# Results for crystals that contain scandium: density, band gap and volume per atom

The following values are calculated, not measured: density, band gap and volume per atom for 15 crystals that contain scandium, obtained with LDA in SIESTA 5.4.2.

```
crystal,structure,density (g/cm³),band gap (eV),volume per atom (Å³)
MgSc,CsCl type,2.7,0.0,21.602
ScAuIN,R3m,8.8,0.0,18.009
MgScAg2,Heusler,6.7,0.0,17.671
ScAu2,I4/mmm,14.2,0.0,17.121
ScN,zinc blende,3.5,2.3,13.892
BaCaScTaO6,F-43m,6.4,3.0,12.915
Na3Sc3Ga2N6,P-6,4.0,0.0,12.735
ScNi2,cubic Laves,7.1,0.0,12.653
Y3Sc3InN7,R3m,5.9,0.2,12.453
ScInO3,R-3c,5.8,1.9,11.916
ScCuW2O8,P2,7.7,0.9,10.911
Sc3GaN4,R-3m,5.1,0.4,10.506
ScGaN2,P-3m1,5.9,0.4,10.097
ScTiN2,P4/mmm,5.1,0.0,9.908
ScAl3O6,R3,4.1,5.1,8.987
```

The density ranges from 2.7 g/cm³ for MgSc to 14.2 g/cm³ for ScAu2. In this set of crystals, the density and the band gap do not appear to be related in any clear way. Some of the crystals considered exist only on paper, and calculations of this type do not indicate which of them can be made.